Here are 6 crystals of space group C2/c with their transverse speed of sound and lattice parameter a. Every value was computed with PBE, and the runs were done in VASP 6.6.1.

```
crystal  transverse speed of sound (km/s)  a (Å)
BaS2                                  1.9   9.31
Hg2As3I                               1.4   8.52
Li2PbO2                               1.4   7.58
NaSbO2                                2.0   7.55
KMnS2                                 2.1   7.12
PtP2                                  3.0   7.04
```

Crystals with a higher transverse speed of sound mostly have a smaller lattice parameter a, though the trend is not strict. An exception to this trend shows up with BaS2 and Li2PbO2. Although BaS2 has the higher transverse speed of sound of the two (1.9 km/s against 1.4 km/s), its lattice parameter a is larger, at 9.31 Å against 7.58 Å.